Here are 17 crystals of space group P-3m1 with their density of states near the Fermi level and volume per atom. The values were calculated with LDA, using GPAW. Only the mean atomic mass is not a calculated value here. It is taken from the formula of each crystal.

\begin{tabular}{lrrr}
\hline
crystal & DOS within 0.2 eV of the Fermi level (states/eV per atom) & volume per atom (Å³) & mean atomic mass (u) \\
\hline
Si2C & 0.230 & 14.67 & 22.7 \\
CaAl2Si2 & 0.147 & 20.10 & 30.0 \\
Ti3C2 & 0.599 & 11.46 & 33.5 \\
Al2Co & 0.648 & 12.99 & 37.6 \\
Al3CoNi2 & 0.619 & 11.28 & 42.9 \\
TiMoN2 & 0.271 & 9.39 & 43.0 \\
Nb2CS2 & 0.257 & 15.04 & 52.4 \\
Nb3C2 & 0.548 & 12.48 & 60.5 \\
Hf2TiC3 & 0.145 & 11.26 & 73.5 \\
Al2PdSn2 & 0.418 & 20.37 & 79.6 \\
HfMoP2 & 0.386 & 15.33 & 84.1 \\
Sn3C & 0.388 & 22.76 & 92.0 \\
AlAuSe2 & 0.329 & 19.22 & 95.5 \\
Hf2TaC3 & 0.233 & 11.54 & 95.7 \\
Hf3CN2 & 0.266 & 11.45 & 95.9 \\
Ta3WN4 & 0.237 & 10.21 & 97.8 \\
Ta3SiC2 & 0.451 & 12.56 & 99.2 \\
\hline
\end{tabular}

- The volume per atom ranges from 9.39 Å³ for TiMoN2 up to 22.76 Å³ for Sn3C.
- The volume per atom does not follow the density of states near the Fermi level in any obvious way in this set.
- Although HfMoP2 and Sn3C hardly differ in density of states near the Fermi level (0.386 states/eV per atom, 0.388 states/eV per atom), they differ clearly in volume per atom (15.33 Å³, 22.76 Å³).
- If you separate out the 3 crystals that contain nitrogen, their mean volume per atom is 10.35 Å³, compared with 15.08 Å³ for the rest.

Volumes from LDA usually come out slightly smaller than measured, so the densities are slightly too high.